### Data set: Young's modulus and mean nearest-neighbour distance of crystals of space group C2/m

This table lists the Young's modulus and mean nearest-neighbour distance of 11 crystals of space group C2/m. We calculate all values with PET-OMAD-S in UPET 0.3.1.

```
crystal,Young's modulus (GPa),mean nearest-neighbour distance (Å)
YSc5N6,360.0,2.2210
LuScN2,356.4,2.2612
Zr2HfN3,353.7,2.2454
YSc4Al2N7,339.5,2.1539
Y6ScGaN8,249.0,2.3363
Sc3B2N5,171.9,1.8542
Cu6Pt,132.8,2.5009
Mg2HgC3N6,82.6,1.4909
AgAu4,72.4,2.8549
MgV2O6,69.5,1.7340
Li2ScAg2,55.9,2.7243
```

The table's highest Young's modulus belongs to YSc5N6 (360.0 GPa), its lowest to Li2ScAg2 (55.9 GPa). The mean nearest-neighbour distance varies without any clear dependence on the Young's modulus. The mean Young's modulus is 273.3 GPa among the 7 crystals that contain nitrogen and 82.7 GPa among the others.

Calculations of this kind cannot tell whether every crystal here can be made. Some of them exist only on paper.